Density of states near the Fermi level and Fermi velocity for a set of crystals that contain copper

Listed: density of states near the Fermi level and Fermi velocity of 8 crystals that contain copper, computed with PBE in the unnamed plane-wave code. Relaxation of the structures was done earlier, with PBEsol, a different method. The mean atomic mass is given by the chemical formula alone and was not calculated.

| crystal | structure | DOS within 0.2 eV of the Fermi level (states/eV per atom) | mean atomic mass (u) | mean Fermi velocity (×10⁵ m/s) |
|---|---|---|---|---|
| NbCo2Cu | P3m1 | 0.9 | 68.58 | 3.13 |
| TaCo2Cu | P3m1 | 1.0 | 90.59 | 2.81 |
| HfCo2Cu | P3m1 | 0.9 | 89.98 | 2.80 |
| Co2CuW | P3m1 | 1.1 | 91.31 | 2.71 |
| FeCu | R-3m | 0.9 | 59.70 | 3.71 |
| AlCu | R-3m | 0.3 | 45.26 | 9.53 |
| CuPtTe2 | P4/mmm | 0.6 | 128.46 | 8.55 |
| TiCo2Cu | P3m1 | 0.9 | 57.32 | 2.53 |

Co2CuW has the highest density of states near the Fermi level in the table, at 1.1 states/eV per atom. AlCu has the lowest, at 0.3 states/eV per atom. A tendency is seen: as the Fermi velocity rises, the density of states near the Fermi level mostly falls. Compare TaCo2Cu (Fermi velocity 2.81 ×10⁵ m/s, density of states near the Fermi level 1.0 states/eV per atom) with TiCo2Cu (Fermi velocity 2.53 ×10⁵ m/s, density of states near the Fermi level 0.9 states/eV per atom). TaCo2Cu has the higher Fermi velocity, yet the higher density of states near the Fermi level. Averaged over the 5 crystals that contain cobalt, the density of states near the Fermi level is 1.0 states/eV per atom. Over the remaining crystals it is 0.6 states/eV per atom.